Calculated net spin moment per atom, density of states near the Fermi level and work function of films with (010) faces

The following table contains calculated net spin moment per atom, density of states near the Fermi level and work function for 8 films with (010) faces. All calculations used r2SCAN and were run in the unnamed plane-wave code. All calculations used structures that had been relaxed beforehand with PBEsol.

| crystal | crystal structure | film | net moment per atom (μB) | DOS within 0.2 eV of the Fermi level (states/eV per atom) | work function (eV) |
|---|---|---|---|---|---|
| VWMo3C5(010) | – | 14 Å, V at the surface | 0.11 | 0.226 | 4.335 |
| TiVO4(010) | Pc | 13.7 Å | 0.17 | 0.161 | 5.667 |
| ZrVSe4(010) | Pc | 12.6 Å | 0.17 | 0.389 | 5.544 |
| FeNiB(010) | Ima2 | 5.0 Å | 0.93 | 0.559 | 3.830 |
| FeCoCu(010) | – | 8 Å, Cu at the surface | 1.53 | 0.604 | 4.746 |
| Fe3CoNiPd(010) | Cm | 3.6 Å | 2.07 | 0.859 | 4.551 |
| Fe2Ni(010) | Immm | 5.1 Å | 2.26 | 0.980 | 4.436 |
| Fe2Co(010) | – | 8 Å, Fe at the surface | 2.45 | 0.570 | 4.966 |

On the whole, the density of states near the Fermi level tends to be higher where the net spin moment per atom is larger. A comparison of Fe2Co(010) and Fe3CoNiPd(010) runs against this tendency. Fe2Co(010) has the larger net spin moment per atom of the two (2.45 μB against 2.07 μB), while its density of states near the Fermi level (0.570 states/eV per atom) is lower than that of Fe3CoNiPd(010) (0.859 states/eV per atom). Fe2Ni(010) shows the highest density of states near the Fermi level of all entries, 0.980 states/eV per atom. At the other end of the range lies TiVO4(010), with 0.161 states/eV per atom. The mean density of states near the Fermi level is 0.259 states/eV per atom for the 3 crystals that contain vanadium and 0.714 states/eV per atom for those that do not.